This brief covers 14 crystals that contain cadmium. Their maximum zone-centre phonon frequency without LO shift, volume per atom and formation energy, as listed in the table, were calculated with MACE-MPA-0 in MACE. The mean atomic mass is not a calculated result but follows directly from the chemical formula.

| crystal | max. phonon at Γ, no LO shift (cm⁻¹) | volume per atom (Å³) | formation energy (eV/atom) | mean atomic mass (u) |
|---|---|---|---|---|
| In2Cd3Pt3 (Pmm2) | 173.6 | 18.880 | −0.1974 | 144 |
| CdAu2GeTe4 (Amm2) | 151.8 | 33.328 | −0.1358 | 136 |
| ZnInCdPt (P4mm) | 198.9 | 18.765 | −0.1742 | 122 |
| CdPbSe2 (I4/mcm) | 160.7 | 26.212 | −0.4400 | 119 |
| La6InCdC2 (P4/mmm) | 273.7 | 27.771 | −0.2817 | 108 |
| In4CdAs4Te (R3m) | 211.8 | 31.025 | −0.2740 | 100 |
| MnCd2Rh (Heusler) | 174.0 | 17.276 | 0.0252 | 96 |
| LiCdSn (P6_3/mmc) | 229.1 | 22.758 | −0.1853 | 79 |
| Mn2Cd2AsP (P4mm) | 301.0 | 16.919 | −0.1019 | 73 |
| InCd2PO2 (I4/mmm) | 417.9 | 17.769 | −0.5540 | 67 |
| Zr4AlCdC2 (P-6m2) | 467.0 | 17.914 | −0.6416 | 66 |
| MgCdSeS (P3m1) | 277.8 | 26.700 | −0.9757 | 62 |
| Ga2Cd3SnO8 (Cm) | 598.9 | 13.365 | −1.5906 | 52 |
| CdCu2SiO4 (P-3m1) | 657.1 | 12.113 | −1.0351 | 41 |

As a rule, though not without exception, the crystals with a higher maximum zone-centre phonon frequency without LO shift show a lower mean atomic mass. The tendency does not hold for La6InCdC2 compared with MnCd2Rh. Although the maximum zone-centre phonon frequency without LO shift of La6InCdC2 is higher, 273.7 cm⁻¹ as opposed to 174.0 cm⁻¹, its mean atomic mass of 108 u is higher than the 96 u of MnCd2Rh. Of all entries, the maximum zone-centre phonon frequency without LO shift is highest for CdCu2SiO4, at 657.1 cm⁻¹, and lowest for CdAu2GeTe4, at 151.8 cm⁻¹.